For 9 vanadium-doped crystals, distance to the site's neighbours, gap between filled and empty levels and change in volume per atom were computed at the r2SCAN+rVV10 level using the unnamed code and are summarized in the table.

```
crystal     crystal structure                     defect  mean distance to neighbours (Å)  gap between filled and empty levels (eV)  change in volume (%)
ScNbO4                   P2/c  V-doped, cell of 48 atoms                            1.919                                      2.96                  −1.1
WMo2Te4Se2              P-6m2  V-doped, cell of 36 atoms                            2.525                                      0.00                  −0.3
W2TeSe3                  Imm2  V-doped, cell of 24 atoms                            2.497                                      0.00                  −0.7
GaP               zinc blende  V-doped, cell of 54 atoms                            2.363                                      1.12                   0.2
MoS2                 P6_3/mmc  V-doped, cell of 24 atoms                            2.349                                      0.00                  −1.2
ZrTiO4                   P2/c  V-doped, cell of 36 atoms                            1.965                                      1.14                  −1.9
WSi2                   P6_222  V-doped, cell of 27 atoms                            2.573                                      0.00                  −0.7
Ta2O5                    Cmmm  V-doped, cell of 28 atoms                            1.916                                      1.99                  −1.6
ZrPtTeS3                 P3m1  V-doped, cell of 24 atoms                            2.566                                      0.00                  −0.1
```

- V-doped WSi2 has the largest distance to the site's neighbours in the table (2.573 Å), and V-doped Ta2O5 has the smallest distance to the site's neighbours (1.916 Å).
- The data show a general trend of distance to the site's neighbours falling with increasing gap between filled and empty levels.
- V-doped ScNbO4 deviates from this trend: its gap between filled and empty levels (2.96 eV) exceeds that of V-doped Ta2O5 (1.99 eV), yet its distance to the site's neighbours (1.919 Å) is larger than that of V-doped Ta2O5 (1.916 Å).
- For the subset of 3 crystals that contain oxygen, the mean distance to the site's neighbours is 1.933 Å. For the remaining crystals it is 2.479 Å.